# Density and volume per atom of crystals that contain sulfur

Below are the density and volume per atom of 7 crystals that contain sulfur. All values come from PET-OMat-S+D3(BJ) calculations run in UPET 0.3.1.

| crystal | structure | density (g/cm³) | volume per atom (Å³) |
|---|---|---|---|
| Sn4Se5S3 | Cm | 5.419 | 24.7 |
| Zn2CdS3 | P3m1 | 4.417 | 21.3 |
| H2S | P4_2nm | 1.367 | 13.8 |
| Ga3InS4 | Cm | 4.174 | 22.5 |
| In4TeSe2S | Cm | 5.358 | 30.1 |
| MgS | P3m1 | 2.103 | 22.2 |
| Ga2In6Se5S3 | Pm | 5.055 | 27.1 |

Crystals with a higher density mostly have a larger volume per atom as well. Sn4Se5S3 and In4TeSe2S go against this tendency. The density of Sn4Se5S3 is higher (5.419 g/cm³ against 5.358 g/cm³), yet its volume per atom is smaller: 24.7 Å³ against 30.1 Å³.

The density follows from two quantities: mean atomic mass and volume per atom. Their ratio, in u per Å³, is converted to g/cm³ by the factor 1.6605. In4TeSe2S has the largest volume per atom, 30.1 Å³, while H2S has the smallest, 13.8 Å³. The 3 crystals that contain selenium have a mean volume per atom of 27.3 Å³, the others one of 19.9 Å³.